## Effective hole mass, mean nearest-neighbour distance, band gap and density across crystals that contain gallium

The table lists the effective hole mass, mean nearest-neighbour distance, band gap and density of 14 crystals that contain gallium, calculated with PBE in VASP.

| crystal | hole mass (mₑ) | mean nearest-neighbour distance (Å) | band gap (eV) | density (g/cm³) |
|---|---|---|---|---|
| Al4GaAs5 (R3m) | 0.2 | 2.482 | 1.1 | 3.888 |
| GaN (wurtzite) | 0.4 | 1.968 | 1.7 | 5.909 |
| Ga3BAs4 (P-43m) | 0.1 | 2.285 | 0.5 | 5.141 |
| Ga3In4P7 (R3m) | 0.1 | 2.459 | 0.5 | 4.369 |
| Sc4GaInN6 (Pmmn) | 0.5 | 2.208 | 1.0 | 5.373 |
| Al5GaSb5As (Pmm2) | 0.3 | 2.627 | 0.6 | 4.238 |
| AlGa7N8 (Cm) | 0.4 | 1.946 | 2.0 | 5.601 |
| YGaN2 (Pmc2_1) | 1.2 | 2.044 | 1.2 | 5.258 |
| Al2Ga6As7P (Cm) | 0.1 | 2.459 | 0.6 | 4.575 |
| Sc2Al2GaInN6 (Amm2) | 0.6 | 2.070 | 0.7 | 5.364 |
| Al4Ga3As6P (Cm) | 0.2 | 2.455 | 1.2 | 4.077 |
| Y5GaN6 (P-6m2) | 0.3 | 2.274 | 0.9 | 5.027 |
| La2AlGaSe6 (R3) | 0.8 | 2.472 | 1.9 | 4.355 |
| ScAl2Ga2N5 (P-1) | 0.7 | 2.058 | 2.1 | 5.316 |

In general, the band gap is larger where the effective hole mass is larger, although the trend is not strict. The tendency does not hold for Sc2Al2GaInN6 and Al4Ga3As6P. Although Sc2Al2GaInN6 has a larger effective hole mass (0.6 mₑ, against 0.2 mₑ for Al4Ga3As6P), its band gap of 0.7 eV is smaller than the 1.2 eV of Al4Ga3As6P. Of the crystals listed, 5 contain arsenic. Their mean band gap is 0.8 eV, while that of the others is 1.3 eV.

PBE usually gives volumes slightly larger than measured ones, and therefore densities that are slightly too low.